Results for phosphorus-doped crystals: change in volume per atom, distance to the site's neighbours and substitution energy

We ran PET-OMat-S+D3(BJ) calculations in UPET for 17 phosphorus-doped crystals, and the table shows the resulting change in volume per atom, distance to the site's neighbours and substitution energy.

| crystal | crystal structure | defect | change in volume (%) | mean distance to neighbours (Å) | substitution energy (eV) |
|---|---|---|---|---|---|
| MgCd2S3 | P3m1 | P-doped, cell of 24 atoms | 0.914 | 2.47 | 3.1 |
| Zn3Cd2SeS4 | R3m | P-doped, cell of 30 atoms | 0.434 | 2.30 | 2.1 |
| Zn2In2S5 | R3m | P-doped, cell of 36 atoms | 0.117 | 2.25 | 2.1 |
| Hf4SeS7 | P3m1 | P-doped, cell of 36 atoms | 0.049 | 2.52 | 2.5 |
| ZrHfS4 | P-3m1 | P-doped, +1.5% biaxial strain in the (0001) plane, cell of 24 atoms | -0.304 | 2.57 | 2.8 |
| W2Mo2SeS7 | Cm | P-doped, cell of 24 atoms | -0.307 | 2.45 | 1.5 |
| WMoSe2S2 | P3m1 | P-doped, −1.5% biaxial strain in the (0001) plane, cell of 24 atoms | -0.357 | 2.43 | 1.5 |
| Hf2PtS6 | P-3m1 | P-doped, cell of 36 atoms | -0.742 | 2.54 | 2.6 |
| ZrHfSe4 | P-3m1 | P-doped, cell of 36 atoms | -0.770 | 2.54 | 1.9 |
| ZnHgSeS | Pmm2 | P-doped, cell of 32 atoms | -0.777 | 2.37 | 1.2 |
| WSe2 | P6_3/mmc | P-doped, cell of 24 atoms | -0.868 | 2.45 | 0.9 |
| MoTeSe | P-6m2 | P-doped, cell of 24 atoms | -1.234 | 2.46 | 0.9 |
| MgTe | wurtzite | P-doped, cell of 36 atoms | -1.618 | 2.45 | 1.0 |
| Sb4Te3Se3 | P-1 | P-doped, cell of 30 atoms | -1.696 | 2.90 | 1.1 |
| Cd4Te3Se | P3m1 | P-doped, cell of 32 atoms | -1.849 | 2.49 | 1.1 |
| Sb2S3 | C2/m | P-doped, cell of 30 atoms | -2.095 | 2.60 | 1.2 |
| ZnTe | zinc blende | P-doped, cell of 32 atoms | -2.162 | 2.30 | 0.6 |

Looking at change in volume per atom and substitution energy side by side, most crystals with a larger change in volume per atom also show a higher substitution energy. An example that goes the other way: the change in volume per atom of P-doped WSe2 (-0.868 %) is larger than that of P-doped Sb2S3 (-2.095 %), and still P-doped WSe2 has a lower substitution energy, 0.9 eV compared with 1.2 eV.

P-doped Zn3Cd2SeS4 likewise does not follow the tendency when set against P-doped ZrHfS4. With 0.434 %, its change in volume per atom is larger than the -0.304 % of P-doped ZrHfS4, while its substitution energy is lower, at 2.1 eV compared with 2.8 eV. The 4 crystals that contain hafnium have a mean substitution energy of 2.5 eV. The others average 1.4 eV.